# Crystals that contain lithium: minimum direct gap and density

Here we look at 16 crystals that contain lithium. For each one, the table gives the minimum direct gap and density, calculated with PBE using VASP.

<table>
<tr><th>crystal</th><th>structure</th><th>minimum direct gap (eV)</th><th>density (g/cm³)</th></tr>
<tr><td>BaLiBi</td><td>P-6m2</td><td>0.36</td><td>5.7</td></tr>
<tr><td>NaLiTa2Se6</td><td>R3</td><td>0.72</td><td>6.1</td></tr>
<tr><td>Li2Co3SbO8</td><td>R-3m</td><td>0.78</td><td>5.2</td></tr>
<tr><td>LiScBi2O7</td><td>C2</td><td>0.81</td><td>6.3</td></tr>
<tr><td>Li2HgI4</td><td>P-42m</td><td>1.63</td><td>4.5</td></tr>
<tr><td>LiZr2SbO6</td><td>P4/mmm</td><td>2.02</td><td>4.8</td></tr>
<tr><td>Li4GeS3O</td><td>Cmc2_1</td><td>2.09</td><td>2.4</td></tr>
<tr><td>Li4SiGeS6</td><td>Cm</td><td>2.48</td><td>2.2</td></tr>
<tr><td>Li2HCl</td><td>P4/mbm</td><td>3.09</td><td>1.5</td></tr>
<tr><td>KLi2AuO2</td><td>I4mm</td><td>3.22</td><td>5.2</td></tr>
<tr><td>LiYNCl</td><td>R3m</td><td>3.48</td><td>3.6</td></tr>
<tr><td>Na4LiH5</td><td>I4/mmm</td><td>3.89</td><td>1.3</td></tr>
<tr><td>Li4I3Cl</td><td>Pm-3m</td><td>4.35</td><td>3.7</td></tr>
<tr><td>NaLiICl</td><td>P4/mmm</td><td>4.47</td><td>3.1</td></tr>
<tr><td>Li4TiO4</td><td>Cmcm</td><td>4.61</td><td>2.5</td></tr>
<tr><td>Li2CO3</td><td>C2/m</td><td>4.70</td><td>2.2</td></tr>
</table>

The highest density belongs to LiScBi2O7 (6.3 g/cm³), and the lowest to Na4LiH5 (1.3 g/cm³). There is a tendency here: a higher density usually goes along with a smaller minimum direct gap. Here is one case that does not fit: the density is 3.7 g/cm³ for Li4I3Cl and 2.2 g/cm³ for Li4SiGeS6, while the minimum direct gap is 4.35 eV for Li4I3Cl and 2.48 eV for Li4SiGeS6, so Li4I3Cl has the larger minimum direct gap of the two.